## Crystals of two elements and their calculated band gaps

Calculations with G0W0@PBE in VASP 6.6.1 supply the band gaps of 9 crystals of two elements, and these values make up the table below. The geometries were not optimized anew: they had been relaxed beforehand with r2SCAN+D3(BJ). The mean atomic mass in the table is not a result of the calculations. It follows directly from the chemical formula.

```
crystal            mean atomic mass (u)  band gap (eV)
H2S (P4_2nm)                      11.36           6.88
LiCl (CsCl type)                  21.20           6.73
TiCl4 (C2/c)                      37.93           4.64
BaS2 (I4/mmm)                     67.15           2.63
ZrSe2 (P4_2/nmc)                  83.06           0.94
MgI2 (CdI2 type)                  92.70           5.21
Bi2S3 (C2/m)                     102.83           1.15
HfSe2 (CdI2 type)                112.14           1.21
AuI (P4_2/ncm)                   161.94           2.26
```

The band gap ranges from 0.94 eV for ZrSe2 to 6.88 eV for H2S. On the whole, crystals with a larger band gap have a lower mean atomic mass. One exception is AuI. Its band gap of 2.26 eV exceeds the 0.94 eV of ZrSe2, while its mean atomic mass, at 161.94 u, is higher than that of ZrSe2, at 83.06 u.